# Calculated formation energy, shear modulus and elastic constant C11 of crystals that contain lead

This section reports calculated formation energy, shear modulus and elastic constant C11 for 13 crystals that contain lead. All values were obtained with MACE-MPA-0 as implemented in MACE.

| crystal | formation energy (eV/atom) | shear modulus (GPa) | C11 (GPa) |
|---|---|---|---|
| ZrSnPb2O6 (P4/mmm) | −2.0233 | 74 | 252.8 |
| Sr2NbPbO6 (P4/mmm) | −2.3743 | 52 | 176.9 |
| HgRu4Pb (P-6m2) | 0.7364 | 40 | 255.1 |
| YPbPO (P4/mmm) | −1.2880 | 39 | 152.8 |
| CdPbO3 (cubic perovskite) | −0.5991 | 31 | 205.8 |
| MnCoCuPb (F-43m) | 0.3106 | 24 | 131.4 |
| SnPb4Te2Se3 (R3m) | −0.4796 | 21 | 68.8 |
| GePb5C4 (R3m) | 1.2303 | 20 | 106.2 |
| BaPbSO6 (F-43m) | −1.2485 | 14 | 80.0 |
| ZnPbSe2 (R-3m) | −0.4569 | 13 | 70.2 |
| Cs4GePb3Br12 (Im-3m) | −1.4046 | 9 | 44.1 |
| Li6FePb2 (P-62m) | 0.0202 | 9 | 48.4 |
| ThPbBr6 (P-31c) | −1.6174 | 7 | 19.6 |

A higher elastic constant C11 mostly goes together with a higher shear modulus in this table. One departure from the trend concerns BaPbSO6 and SnPb4Te2Se3. With an elastic constant C11 of 80.0 GPa, BaPbSO6 lies above SnPb4Te2Se3 at 68.8 GPa, but its shear modulus, 14 GPa, is lower than that of SnPb4Te2Se3, 21 GPa. At the two ends of the range in elastic constant C11 are ThPbBr6, with 19.6 GPa, and HgRu4Pb, with 255.1 GPa.